Electron affinity, band gap and surface energy of films with (110) faces

Listed are 10 films with (110) faces together with their electron affinity, band gap and surface energy. The values were calculated in GPAW with PBE.

```
crystal,crystal structure,film,electron affinity (eV),band gap (eV),surface energy (J/m²)
LiH(110),rock salt,8.5 Å,1.041,3.21,0.8
Li2BrCl(110),P4/mmm,16.0 Å,1.528,5.35,0.1
Lu2Si2O7(110),C2/m,16.0 Å,2.486,4.05,0.9
HfO2(110),I4_1/amd,4.2 Å,2.587,2.75,1.8
SiSe2(110),I-42d,12.1 Å,4.202,1.97,0.4
AlAgSe2(110),I-42d,6.4 Å,4.327,1.51,0.3
CdF2(110),fluorite,5.8 Å,4.514,2.64,0.5
InN(110),zinc blende,5.4 Å,4.552,0.60,1.3
SnS2(110),Fd-3m,5.3 Å,4.559,1.11,0.4
TiSnO4(110),I4_1md,4.7 Å,5.581,2.37,0.8
```

- In general, a larger electron affinity goes together with a smaller band gap in this set, although the relation is not strict.
- An exception is CdF2(110) compared with SiSe2(110): its electron affinity is larger, 4.514 eV against 4.202 eV, yet its band gap, 2.64 eV, is larger than the 1.97 eV of SiSe2(110).
- Another case of this kind concerns TiSnO4(110) and AlAgSe2(110). The electron affinity of TiSnO4(110) is larger, at 5.581 eV as opposed to 4.327 eV, while its band gap is larger, with 2.37 eV for TiSnO4(110) and 1.51 eV for AlAgSe2(110).